This table holds calculated band gaps for 15 crystals that contain lithium. I ran the calculations in GPAW 26.7.0 at the HSE06@PBE level. All calculations start from structures that I relaxed earlier with LDA. No calculation was needed for the mean atomic mass, since the formula fixes it. I cannot tell from these calculations whether every crystal listed here can be made. Some are known only on paper.

\begin{tabular}{lrrr}
\hline
crystal & structure & band gap (eV) & mean atomic mass (u) \\
\hline
Li3Sb & P6\_3/mmc & 0.853 & 35.65 \\
Li7TaSe6 & R3 & 1.684 & 50.24 \\
Li2TaSbN4 & C2/m & 1.782 & 46.58 \\
NaLiZn3Te4 & P-43m & 2.023 & 81.83 \\
Li2TaNbN4 & C2/m & 2.052 & 42.97 \\
NaLiZn3Te4 & F-43m & 2.145 & 81.83 \\
Li2ZrMoO6 & R-3 & 3.989 & 29.70 \\
Li4TeSeO6 & P1 & 4.413 & 27.53 \\
Li3Zn2SbO6 & C2/m & 4.685 & 30.78 \\
LiGaO2 & Pna2\_1 & 5.276 & 27.17 \\
Li5AgCl6 & C2/m & 5.367 & 29.61 \\
LiSi2N3 & Cmc2\_1 & 6.554 & 17.52 \\
KLi4TaO5 & P-1 & 6.740 & 29.80 \\
Li2Si2O5 & Ccc2 & 7.238 & 16.67 \\
Li2SiO3 & Cmc2\_1 & 7.335 & 14.99 \\
\hline
\end{tabular}

As a rule, the mean atomic mass falls as the band gap rises in this table, though not in every case. One deviation concerns NaLiZn3Te4 (F-43m) and Li3Sb: with 2.145 eV against 0.853 eV, NaLiZn3Te4 (F-43m) has the larger band gap, yet its mean atomic mass, 81.83 u, is higher than the 35.65 u of Li3Sb. The tendency likewise fails for KLi4TaO5 and Li4TeSeO6. With 6.740 eV, KLi4TaO5 has the larger band gap of the two (Li4TeSeO6: 4.413 eV), and still its mean atomic mass of 29.80 u is higher than the 27.53 u of Li4TeSeO6. The crystals NaLiZn3Te4 (P-43m) and Li2TaNbN4 have nearly the same band gap (2.023 eV and 2.052 eV), but their mean atomic mass differs clearly: 81.83 u against 42.97 u. I split the table into the 3 crystals that contain silicon and the others. The mean band gap is 7.042 eV for the first group and 3.417 eV for the second.